**Table of effective hole mass and effective electron mass for crystals that contain gallium**

For 8 crystals that contain gallium I have put together the effective hole mass and effective electron mass below. None of these numbers are measured. They come from rev-vdW-DF2 calculations run in VASP. Before these calculations, the structures were relaxed with PBEsol, which is a different method from the one used for the values here. The mean atomic mass is not a result of the calculations. It follows directly from the formula.

| crystal | structure | mean atomic mass (u) | hole mass (mₑ) | electron mass (mₑ) |
|---|---|---|---|---|
| Ga3AlAs4 | I-42m | 67 | 0.1 | 0.04 |
| MgGa2Se4 | I-4 | 69 | 0.4 | 0.17 |
| Sc2GaInO6 | P-3m1 | 37 | 0.7 | 0.30 |
| Al2GaN3 | I4/mmm | 28 | 0.7 | 0.47 |
| Al2Ga2Se3S3 | Cm | 53 | 0.8 | 0.18 |
| Al2Ga2Se5S | Cm | 62 | 1.0 | 0.19 |
| Lu4ScAl2GaO12 | R3 | 53 | 1.8 | 0.45 |
| GaInC3N6 | R3c | 28 | 1.9 | 0.92 |

As a rough guide, the crystals whose mean atomic mass is higher are mostly the ones whose effective electron mass is smaller. The tendency does not hold for MgGa2Se4 and Ga3AlAs4. Although MgGa2Se4 has a higher mean atomic mass (69 u against 67 u), its effective electron mass (0.17 mₑ) is larger than that of Ga3AlAs4 (0.04 mₑ). GaInC3N6 has the largest effective electron mass in the table, at 0.92 mₑ. The smallest effective electron mass belongs to Ga3AlAs4, at 0.04 mₑ.